Ran 15 crystals of space group Pm-3m in MACE with MACE-MPA-0. The table lists the resulting minimum optical phonon frequency, transverse speed of sound and longitudinal speed of sound.

```
crystal   min. optical phonon at Γ (cm⁻¹)  transverse speed of sound (km/s)  longitudinal speed of sound (km/s)
Sc4O                                  157                               3.6                                 6.3
Sc3AlO                                148                               4.3                                 7.1
Y3GaO                                 120                               2.8                                 5.0
Y3InO                                 113                               2.8                                 4.7
Y3AlO                                 109                               3.3                                 5.5
Nb15Sn                                103                               1.7                                 4.9
ZrHf3N4                               100                               3.2                                 6.1
Hf3VN4                                 95                               3.3                                 6.1
Ca3GaO                                 92                               3.2                                 5.5
CaB6                                   90                               4.8                                 9.5
PrB6                                   84                               4.3                                 8.2
Mg3InB                                 78                               2.4                                 4.9
Ca4Te3Se                               56                               2.5                                 4.2
AlNi3C                                 54                               3.2                                 6.4
Sr3NiO4                              -230                               3.5                                 5.8
```

No clear link between minimum optical phonon frequency and transverse speed of sound in this table. Series with one element swapped down its group: Y3AlO 109 cm⁻¹, Y3GaO 120 cm⁻¹, Y3InO 113 cm⁻¹. Minimum optical phonon frequency has no consistent trend. Largest value of minimum optical phonon frequency is for Sc4O (157 cm⁻¹). Smallest is for Sr3NiO4 (-230 cm⁻¹).

The table lists some phonon frequencies as negative. These are imaginary frequencies. They show that this form of the structure is not stable.